**Computed formation energy, minimum direct gap and volume per atom across crystals of space group Imm2**

Here are 8 crystals of space group Imm2 with their formation energy, minimum direct gap and volume per atom, all calculated with LDA in VASP 6.6.1.

| crystal | formation energy (eV/atom) | minimum direct gap (eV) | volume per atom (Å³) |
|---|---|---|---|
| MgZn2O3 | −2.140 | 1.520 | 11.4 |
| Hf3Si3N8 | −1.440 | 2.060 | 10.9 |
| MgZn2S3 | −1.091 | 2.465 | 19.7 |
| MgZn2Se3 | −0.843 | 1.633 | 22.9 |
| B3PN2 | −0.767 | 0.496 | 7.5 |
| MgZn2Te3 | −0.528 | 1.554 | 28.8 |
| Ga3PN2 | −0.510 | 0.268 | 13.5 |
| Si5Sn | 0.064 | 0.481 | 21.7 |

I see a tendency for the minimum direct gap to be smaller in crystals whose formation energy is higher. Against this tendency, MgZn2S3 has a higher formation energy than MgZn2O3 (−1.091 eV/atom against −2.140 eV/atom) and yet a larger minimum direct gap (2.465 eV against 1.520 eV). Of all the crystals here, MgZn2S3 comes out with the largest minimum direct gap (2.465 eV), while Ga3PN2 has the smallest (0.268 eV).